**Minimum direct gaps in a set of crystals that contain germanium**

I calculated the minimum direct gaps of 17 crystals that contain germanium with LDA in PySCF 2.15.1 and list the results in the table below. All structures were relaxed with PBE prior to the calculations reported here. The column of mean atomic masses reflects only the composition given by each formula, not the calculations.

```
crystal            structure  mean atomic mass (u)  minimum direct gap (eV)
GeO2                   Fd-3m                    35                    2.461
Ge3N4                 P6_3/m                    39                    1.962
GeSe2                   Fdd2                    77                    1.305
Ge2SnTe3                  Cm                   108                    0.489
Hg4GeSnSe8                C2                   116                    0.209
Si3Ge5                  P3m1                    56                    0.294
RbGeI3      cubic perovskite                   108                    0.520
Si7GeC8                 P3m1                    23                    3.363
SiGe                    P3m1                    50                    0.665
Ge2SnTe2S                 Cm                    92                    0.597
CsGeCl3                  R3m                    62                    1.952
Ru2SiGe                 P2_1                    76                    0.283
HfGeO4                 P-4m2                    53                    0.879
Si2GeN4               P2_1/m                    26                    3.695
GeSnO4                  Cmmm                    43                    0.361
GeO2                  rutile                    35                    1.012
GeSn4Te4Se               R3m                   114                    0.368
```

In general, the minimum direct gap is smaller where the mean atomic mass is higher, although the trend is not strict. An exception is found for GeSe2 and GeSnO4: the mean atomic mass of GeSe2 is higher (77 u against 43 u), yet its minimum direct gap is larger (1.305 eV against 0.361 eV). The 5 crystals that contain tin have a mean minimum direct gap of 0.405 eV, against 1.533 eV for the rest. In terms of minimum direct gap, Si2GeN4 (3.695 eV) and Hg4GeSnSe8 (0.209 eV) mark the two ends of the set.